## Computed values of effective hole mass, volume per atom and effective electron mass for crystals that contain gallium

The following values of effective hole mass, volume per atom and effective electron mass were computed for 21 crystals that contain gallium. All calculations were performed with r2SCAN in VASP 6.6.1.

| crystal | hole mass (mₑ) | volume per atom (Å³) | electron mass (mₑ) |
|---|---|---|---|
| GaSb3As4 (R3m) | 0.246 | 34.0 | 0.51 |
| AlGa2In2Sb5 (C222) | 0.066 | 31.5 | 0.03 |
| GaAlSb2 (Pmc2_1) | 0.157 | 29.2 | 0.15 |
| AlGa3Sb4 (Cm) | 0.102 | 29.0 | 0.05 |
| GaInHgSe4 (I-4) | 0.293 | 27.5 | 0.13 |
| Al5GaSb4As2 (Pm) | 0.203 | 27.1 | 0.25 |
| Ga3InSbAs3 (Cm) | 0.064 | 25.6 | 0.03 |
| AlGa2SbAs2 (Cm) | 0.148 | 24.8 | 0.07 |
| Zn2GaAgSe4 (I-42m) | 0.314 | 23.8 | 0.11 |
| Ga2CdS4 (I-4) | 0.535 | 22.8 | 0.24 |
| Ga3TlS4 (I422) | 0.617 | 22.7 | 0.35 |
| Ga5As4P (R3m) | 0.147 | 22.2 | 0.07 |
| Ga4InP5 (Cm) | 0.249 | 21.2 | 0.31 |
| Ga4InAg3S8 (P4/m) | 0.873 | 21.1 | 0.54 |
| GaP (zinc blende) | 0.225 | 20.3 | 0.31 |
| LuGaO3 (R3m) | 1.783 | 12.8 | 0.27 |
| Sc3Al3Ga2In3BN12 (P3) | 0.803 | 12.3 | 0.25 |
| Al3Ga3In2N8 (Pm) | 0.665 | 12.0 | 0.21 |
| YSc2GaN4 (Cmmm) | 0.401 | 11.8 | 0.29 |
| Sc3GaN4 (C2/m) | 0.468 | 11.0 | 0.36 |
| Ga5BN6 (R3) | 0.588 | 10.3 | 0.23 |

A tendency can be seen in the table: where the volume per atom is larger, the effective hole mass is usually smaller. If GaInHgSe4 is compared with Ga5As4P, the tendency is seen to be reversed. The volume per atom of GaInHgSe4 (27.5 Å³) is larger than that of Ga5As4P (22.2 Å³), whereas its effective hole mass (0.293 mₑ) is larger than that of Ga5As4P (0.147 mₑ). A mean volume per atom of 11.5 Å³ is obtained for the 5 crystals that contain nitrogen, and one of 24.7 Å³ for the rest. Of the crystals listed, GaSb3As4 has the largest volume per atom (34.0 Å³), while Ga5BN6 has the smallest volume per atom (10.3 Å³). Whether all of these crystals can actually be made is not shown by calculations of this kind, and some exist only on paper.